## Computed outward shift of the neighbours, maximum shift of a host atom and defect formation energy for point defects in crystals that contain tantalum

The table below lists the outward shift of the neighbours, maximum shift of a host atom and defect formation energy of 9 point defects in crystals that contain tantalum, all of which were calculated with MACE-MPA-0+D3(BJ) in MACE.

| crystal | crystal structure | defect | mean outward shift of neighbours (Å) | max. shift of a host atom (Å) | defect formation energy (eV) |
|---|---|---|---|---|---|
| Li2TaNbO6 | R3 | Nb vacancy, cell of 39 atoms | 0.257 | 0.451 | 16.724 |
| TaAlO4 | Pbcn | Al vacancy, cell of 47 atoms | 0.146 | 0.187 | 12.207 |
| K2TaNbO6 | Amm2 | O vacancy (site 4 of 5), cell of 29 atoms | 0.102 | 0.139 | 5.061 |
| Ba2ScTaO6 | P4/mmm | Ba vacancy, cell of 29 atoms | 0.065 | 0.131 | 8.005 |
| K3TaNb2O9 | P4mm | O vacancy (site 5 of 6), cell of 29 atoms | 0.086 | 0.117 | 5.603 |
| Lu2TaNbO8 | P2 | O vacancy (site 1 of 4), cell of 23 atoms | 0.019 | 0.108 | 6.189 |
| YTaO4 | P2/c | O vacancy (4-fold site), cell of 23 atoms | -0.013 | 0.102 | 6.412 |
| NaLiTaNbO6 | R3 | Na vacancy, cell of 39 atoms | 0.043 | 0.077 | 3.745 |
| TiTaGaO6 | P4_2nm | Ga-on-Ti antisite, cell of 36 atoms | 0.024 | 0.049 | 4.755 |

On the whole, the maximum shift of a host atom is larger where the outward shift of the neighbours is larger, even if not every pair of crystals follows this pattern. An exception to the trend appears when the Na vacancy in NaLiTaNbO6 is compared with the O vacancy in Lu2TaNbO8. The outward shift of the neighbours of the Na vacancy in NaLiTaNbO6, 0.043 Å, is larger than that of the O vacancy in Lu2TaNbO8, 0.019 Å, and still its maximum shift of a host atom is smaller, 0.077 Å against 0.108 Å. The calculated maximum shift of a host atom reaches its largest value for the Nb vacancy in Li2TaNbO6, namely 0.451 Å, and its smallest for the Ga-on-Ti antisite in TiTaGaO6, namely 0.049 Å.

The defects are neutral, and their energies refer to atoms exchanged with the pure elements.